**Crystals of space group P4/mmm that contain selenium: Fermi velocity, density and volume per atom**

We calculate the Fermi velocity, density and volume per atom of 17 crystals of space group P4/mmm that contain selenium with r2SCAN, using VASP, and collect the results in the table below. Only the mean atomic mass derives from the formula itself, not from the calculations.

| crystal | mean Fermi velocity (×10⁵ m/s) | density (g/cm³) | mean atomic mass (u) | volume per atom (Å³) |
|---|---|---|---|---|
| AlGeAsSe | 10.212 | 5.30 | 63 | 19.861 |
| GaCuSe2 | 7.373 | 6.62 | 73 | 18.266 |
| AlSnAsSe | 10.359 | 5.54 | 75 | 22.436 |
| ZnSnSe2 | 8.744 | 6.15 | 86 | 23.071 |
| GaInSe2 | 8.258 | 6.18 | 86 | 23.002 |
| ZnHgSeS | 6.301 | 7.76 | 94 | 20.156 |
| AlPbAsSe | 10.716 | 6.74 | 97 | 23.894 |
| CuPbSe2 | 5.220 | 7.66 | 107 | 23.220 |
| HgSnSe2 | 8.596 | 7.85 | 119 | 25.225 |
| InPbSe2 | 6.323 | 7.23 | 120 | 27.563 |
| Pt2SeO | 7.517 | 13.18 | 121 | 15.277 |
| Pt2SeS | 11.123 | 12.24 | 125 | 16.997 |
| Hg2SeS | 5.402 | 9.46 | 128 | 22.478 |
| CdPtTeSe | 9.908 | 9.58 | 129 | 22.282 |
| Pt2TeSe | 11.196 | 12.49 | 149 | 19.839 |
| HgPtTeSe | 9.051 | 11.13 | 151 | 22.466 |
| PtPbTeSe | 9.565 | 10.20 | 152 | 24.773 |

Knowing the Fermi velocity of a crystal here says little about its volume per atom. Moving one element down its group gives the series AlGeAsSe 10.212 ×10⁵ m/s, AlSnAsSe 10.359 ×10⁵ m/s, AlPbAsSe 10.716 ×10⁵ m/s, and the Fermi velocity grows at each step.